I've put the band gaps of 15 crystals that contain beryllium into the table below. The figures come from LAK calculations run in VASP. I should mention that the crystal structures were relaxed beforehand with PBEsol, not with the method used here. The mean atomic mass isn't a calculated result, of course: it follows directly from the formula.

| crystal | band gap (eV) | mean atomic mass (u) |
|---|---|---|
| MgZn2Be2O5 (Cm) | 3.17 | 25 |
| Mg3Be2O5 (Imm2) | 5.11 | 17 |
| BeTe (wurtzite) | 2.60 | 68 |
| BeAl2Rh3 (P-3m1) | 0.00 | 62 |
| Be2AlRh3 (P-3m1) | 0.00 | 59 |
| Zn3Be2O5 (Imm2) | 2.64 | 29 |
| LiBeBO3 (P-1) | 7.15 | 12 |
| Mg2ZnBe2O5 (Imm2) | 3.93 | 21 |
| Zn2BeCu3 (P-3m1) | 0.00 | 55 |
| ZnBe2Cu3 (P-3m1) | 0.00 | 46 |
| BeRh (CsCl type) | 0.00 | 56 |
| NaBeAs (P6_3/mmc) | 1.87 | 36 |
| Ta2Be (I4/mcm) | 0.00 | 124 |
| BeCu (CsCl type) | 0.00 | 36 |
| Be4CdSe5 (I-4m2) | 3.21 | 54 |

The mean band gap is 4.40 eV for the 5 crystals that contain oxygen and 0.77 eV for all the others. Broadly, the larger the band gap, the lower the mean atomic mass, though the rule is not strict. BeTe has a larger band gap than ZnBe2Cu3 (2.60 eV against 0.00 eV), but its mean atomic mass, 68 u, is higher than that of ZnBe2Cu3, 46 u.